Computed Fermi velocity and density of states near the Fermi level for crystals that contain ruthenium

Listed here are 12 crystals that contain ruthenium with their Fermi velocity and density of states near the Fermi level, calculated with r2SCAN in Quantum ESPRESSO. The structures used here had been relaxed with PBEsol. Unlike the other columns, the mean atomic mass comes from the formula, not from the calculations.

```
crystal	mean atomic mass (u)	mean Fermi velocity (×10⁵ m/s)	DOS within 0.2 eV of the Fermi level (states/eV per atom)
NiPtRu2 (P3m1)	114	3.363	1.19
NiPdPtRu (Pmmm)	115	3.058	1.39
TaRu2W (Pmmm)	142	4.358	1.04
IrRu (P4/mmm)	147	7.244	0.84
NbCoIrRu (Pmmm)	111	4.423	0.73
TaNbRu2 (P4/mmm)	119	4.141	0.82
RuMo (WC type)	99	5.328	0.82
NiPtRu2 (P4/mmm)	114	3.158	1.56
NbCoRuMo (Pmmm)	87	4.717	1.00
CoRu (CsCl type)	80	4.770	0.70
NbRu (P4/mmm)	97	4.985	1.07
AgRu3 (Cmmm)	103	3.633	1.30
```

The Fermi velocity tends to fall as the density of states near the Fermi level rises. For NbRu and TaNbRu2 the order is not as expected. NbRu has a higher density of states near the Fermi level (1.07 states/eV per atom against 0.82 states/eV per atom) and a higher Fermi velocity (4.985 ×10⁵ m/s against 4.141 ×10⁵ m/s). IrRu has the highest Fermi velocity, at 7.244 ×10⁵ m/s, and NiPdPtRu the lowest, at 3.058 ×10⁵ m/s. The 3 crystals that contain nickel have a mean Fermi velocity of 3.193 ×10⁵ m/s. The others have a mean of 4.844 ×10⁵ m/s. The calculations say nothing about whether each of these crystals can be made. Some are known only on paper.